Computed values of volume per atom, density of states near the Fermi level and density for crystals of space group Pmm2 that contain molybdenum

This table holds calculated volume per atom, density of states near the Fermi level and density for 10 crystals of space group Pmm2 that contain molybdenum. I ran the calculations in GPAW at the PBE level.

```
crystal     volume per atom (Å³)  DOS within 0.2 eV of the Fermi level (states/eV per atom)  density (g/cm³)
ZrTiMo2Si4                 15.84                                                        0.6             5.81
AgPtMo2                    15.79                                                        0.6            13.01
ZrPd6Mo                    15.78                                                        0.7            10.86
Ti2TaMoSi4                 15.16                                                        0.4             6.64
Ti2NbMoSi4                 15.12                                                        0.5             5.45
Ti2VMoSi4                  14.48                                                        0.6             5.09
VMo3P4                     14.29                                                        0.6             6.72
ZrCu6Mo                    13.75                                                        0.4             8.58
ZrCo6Mo                    12.35                                                        1.2             9.09
TaMoCN                     10.73                                                        0.1            11.72
```

I see no clear relation between the density and the volume per atom in this table. Density is the mean atomic mass divided by the volume per atom. With the mass in u and the volume in Å³, multiplying by 1.6605 gives the density in g/cm³.

One element changes down its group in Ti2VMoSi4 5.09 g/cm³, Ti2NbMoSi4 5.45 g/cm³, Ti2TaMoSi4 6.64 g/cm³, and each time the density goes up. For the crystals that contain titanium, 4 in all, the density averages 5.75 g/cm³, while the others average 10.00 g/cm³.